The density of states near the Fermi level and defect formation energy of point defects in crystals that contain niobium

In the following table I have gathered the density of states near the Fermi level and defect formation energy of 9 point defects in crystals that contain niobium, which were obtained from PBEsol calculations carried out in VASP.

```
crystal    crystal structure                                               defect  DOS within 0.4 eV of the Fermi level (states/eV per atom)  defect formation energy (eV)
ZrHfNb2O8                 Pm  O vacancy (next to 2 Nb and 1 Zr), cell of 23 atoms                                                      0.416                           5.1
Ta3Nb                  Fm-3m          Ta vacancy (next to 8 Ta), cell of 31 atoms                                                      1.222                           3.1
TiNbCo4                F-43m                         Ti vacancy, cell of 23 atoms                                                      1.422                           2.9
YNbSi4                  Amm2                         Nb vacancy, cell of 29 atoms                                                      0.321                           2.8
Nb2InC              P6_3/mmc                          C vacancy, cell of 31 atoms                                                      0.499                           2.7
NbAl10Mo                P312           Al vacancy (site 5 of 5), cell of 35 atoms                                                      0.514                           2.4
Nb2CS               P6_3/mmc                    C-on-S antisite, cell of 32 atoms                                                      0.410                           2.0
TaNb2N3                P-6m2                  Nb-on-Ta antisite, cell of 24 atoms                                                      0.113                           0.0
Ba2TiNbO6             P4/mmm                     O interstitial, cell of 31 atoms                                                      0.126                          −0.2
```

Of all the crystals in the table, the O vacancy in ZrHfNb2O8 has the highest defect formation energy at 5.1 eV, while the O interstitial in Ba2TiNbO6 has the lowest defect formation energy at −0.2 eV. In most cases, the crystals with a higher defect formation energy are also the ones whose density of states near the Fermi level is higher, so the two properties tend to rise together. When the O vacancy in ZrHfNb2O8 and the Ti vacancy in TiNbCo4 are compared, the tendency is reversed: the O vacancy in ZrHfNb2O8 has the higher defect formation energy, 5.1 eV against 2.9 eV, yet its density of states near the Fermi level is lower, 0.416 states/eV per atom against 1.422 states/eV per atom.